### Crystals of three elements: Debye temperature, elastic constant C11, shear modulus and electronic permittivity

I calculated the Debye temperature, elastic constant C11, shear modulus and electronic permittivity of 9 crystals of three elements with PBEsol, using the unnamed plane-wave code, and collected the results in the table below.

| crystal | structure | elastic Debye temperature (K) | C11 (GPa) | shear modulus (GPa) | electronic relative permittivity |
|---|---|---|---|---|---|
| HfGeO4 | F-43m | 265.01 | 115.17 | 18.3 | 2.320 |
| Ba2SrF6 | P-3m1 | 300.58 | 98.71 | 27.2 | 2.382 |
| MgHfF6 | R-3 | 388.49 | 100.54 | 36.3 | 2.009 |
| Hf2SN2 | P6_3/mmc | 388.72 | 296.61 | 78.5 | 8.963 |
| ThSiO4 | I4_1/amd | 420.75 | 314.98 | 59.8 | 3.781 |
| TiZnN2 | P3m1 | 493.79 | 304.82 | 58.0 | 12.259 |
| AlIn3O6 | R3 | 498.13 | 319.28 | 76.8 | 4.648 |
| BaZrO3 | cubic perovskite | 533.90 | 323.86 | 98.0 | 4.934 |
| Sc2InN3 | P-3m1 | 672.08 | 402.43 | 125.2 | 9.521 |

The Debye temperature is highest for Sc2InN3, at 672.08 K, and lowest for HfGeO4, at 265.01 K. I see a tendency for crystals with a higher elastic constant C11 to have a higher Debye temperature too, with some exceptions. This does not hold for HfGeO4 and Ba2SrF6: HfGeO4 has the higher elastic constant C11 of the two, 115.17 GPa against 98.71 GPa, and still the lower Debye temperature, 265.01 K against 300.58 K.